# The density of states near the Fermi level, density and volume per atom of crystals that contain gallium

Here we compare 12 crystals that contain gallium. For each, the table gives the density of states near the Fermi level, density and volume per atom. These were calculated with r2SCAN+D4, using VASP 6.6.1. Calculations of this kind do not show whether all of these crystals can be made. Some of them exist only on paper.

| crystal | structure | DOS within 0.2 eV of the Fermi level (states/eV per atom) | density (g/cm³) | volume per atom (Å³) |
|---|---|---|---|---|
| GaBi | zinc blende | 0.06 | 7.32 | 31.6 |
| Ca3Ga | Fm-3m | 0.68 | 2.63 | 30.0 |
| GaSbTe2Se | R3m | 0.09 | 6.16 | 28.3 |
| CsGaSeO | Pmm2 | 0.12 | 4.91 | 25.2 |
| GaTe | rock salt | 0.38 | 6.62 | 24.7 |
| Ga2SbP | P3m1 | 0.02 | 5.03 | 24.1 |
| AlGa4Sb3N2 | R3m | 0.14 | 5.57 | 20.9 |
| GaSe | rock salt | 0.40 | 6.11 | 20.2 |
| Ga2Au | antifluorite | 0.29 | 9.98 | 18.7 |
| AlGa4As3N2 | R3m | 0.06 | 5.30 | 17.5 |
| GaS | rock salt | 0.40 | 4.83 | 17.5 |
| GaB2PN2 | P3m1 | 0.12 | 4.42 | 9.4 |

Of all crystals in the table, Ca3Ga has the highest density of states near the Fermi level, at 0.68 states/eV per atom. The lowest density of states near the Fermi level belongs to Ga2SbP, at 0.02 states/eV per atom. Compare the density with the density of states near the Fermi level. No clear pattern connects the two in this table.

CsGaSeO and GaS have nearly the same density: 4.91 g/cm³ and 4.83 g/cm³. Their density of states near the Fermi level differs clearly: 0.12 states/eV per atom against 0.40 states/eV per atom. The mean density of states near the Fermi level is 0.08 states/eV per atom for the 3 crystals that contain antimony. It is 0.28 states/eV per atom for the others.